Calculated work function and mean nearest-neighbour distance of films with (111) faces

PBEsol calculations in VASP gave the work function and mean nearest-neighbour distance listed here for 13 films with (111) faces.

| crystal | crystal structure | film | work function (eV) | mean nearest-neighbour distance (Å) |
|---|---|---|---|---|
| Mg3Sn(111) | Cu3Au type | 7.7 Å | 3.85 | 3.119 |
| Mg3Sc3Al2(111) | – | 10 Å, Mg at the surface | 3.97 | 3.007 |
| InAg3(111) | – | 10 Å, In at the surface | 4.55 | 2.899 |
| Cd3Pd(111) | – | 7 Å, Cd at the surface | 4.42 | 2.855 |
| In4Au3Sn2(111) | – | 11 Å, Sn at the surface | 4.23 | 2.833 |
| Al2Au3(111) | – | 12 Å, Al at the surface | 4.34 | 2.763 |
| Cd3Ni(111) | Cu3Au type | 4.7 Å | 4.27 | 2.695 |
| CuPt2(111) | – | 14 Å, Cu at the surface | 4.85 | 2.647 |
| Ru(111) | fcc | 13.0 Å | 5.12 | 2.611 |
| Mn6Fe9Pt5(111) | – | 11 Å, Mn at the surface | 4.81 | 2.580 |
| IrSi2(111) | – | 10 Å, Si at the surface | 5.12 | 2.430 |
| TiNi3(111) | Cu3Au type | 4.1 Å | 4.81 | 2.396 |
| Co2CuSi3(111) | – | 12 Å, Cu at the surface | 4.57 | 2.268 |

In most pairs of crystals, the one with the larger work function has the smaller mean nearest-neighbour distance. Ru(111) goes against this: its work function is larger than that of Co2CuSi3(111) (5.12 eV against 4.57 eV), yet its mean nearest-neighbour distance is larger (2.611 Å against 2.268 Å).

The mean nearest-neighbour distance is largest for Mg3Sn(111), at 3.119 Å, and smallest for Co2CuSi3(111), at 2.268 Å. With work function 4.55 eV for InAg3(111) and 4.57 eV for Co2CuSi3(111), the two are close, yet their mean nearest-neighbour distances differ clearly: 2.899 Å against 2.268 Å.